Calculations with PBEsol in VASP 6.6.1 supplied the outward shift of the neighbours and density of states near the Fermi level shown here for 11 point defects in crystals that contain tungsten.

```
crystal    crystal structure                                                                        defect  mean outward shift of neighbours (Å)  DOS within 0.4 eV of the Fermi level (states/eV per atom)
TiPd2WSi4             P4/mmm                                                   W vacancy, cell of 31 atoms                                -0.061                                                      0.469
FeCo2WSb2               Pmma                     Co vacancy (next to 2 Fe, 5 Sb and 4 W), cell of 23 atoms                                -0.015                                                      1.052
WMoN                   I-4m2                            N vacancy (next to 2 Mo and 4 W), cell of 29 atoms                                -0.096                                                      0.570
TaWN2                  P-6m2  W-on-Ta antisite, −1.2% biaxial strain in the (0001) plane, cell of 36 atoms                                -0.005                                                      0.397
Ba2ReWO6               Fm-3m                                                  Ba vacancy, cell of 29 atoms                                 0.011                                                      0.379
W2MoN3                 P-6m2                            N vacancy (next to 3 Mo and 3 W), cell of 23 atoms                                -0.021                                                      0.448
Ti2NbWO8                Cmmm                            O vacancy (next to 2 Ti and 1 W), cell of 23 atoms                                -0.166                                                      0.466
Cr3WO8                  Cmmm                                     O vacancy (site 1 of 3), cell of 23 atoms                                 0.100                                                      0.324
WSiGe                   I4mm                                            Ge-on-W antisite, cell of 27 atoms                                 0.056                                                      0.247
IrWO4                   Cmmm                                            Ir-on-W antisite, cell of 24 atoms                                 0.038                                                      0.339
ZrTiWSi6                  P2                                                  Zr vacancy, cell of 35 atoms                                -0.102                                                      0.342
```

- The Co vacancy in FeCo2WSb2 has the highest density of states near the Fermi level in the table, at 1.052 states/eV per atom, and the Ge-on-W antisite in WSiGe the lowest, at 0.247 states/eV per atom.
- Across the table, density of states near the Fermi level mostly falls as outward shift of the neighbours increases, so a larger outward shift of the neighbours tends to mean a lower density of states near the Fermi level.
- Consider the Co vacancy in FeCo2WSb2 and the Zr vacancy in ZrTiWSi6. Although the outward shift of the neighbours of the Co vacancy in FeCo2WSb2 is larger (-0.015 Å against -0.102 Å), its density of states near the Fermi level is higher: 1.052 states/eV per atom against 0.342 states/eV per atom.
- The N vacancy in WMoN is another exception: its outward shift of the neighbours is larger than that of the O vacancy in Ti2NbWO8 (-0.096 Å vs. -0.166 Å), yet its density of states near the Fermi level is higher (0.570 states/eV per atom vs. 0.466 states/eV per atom).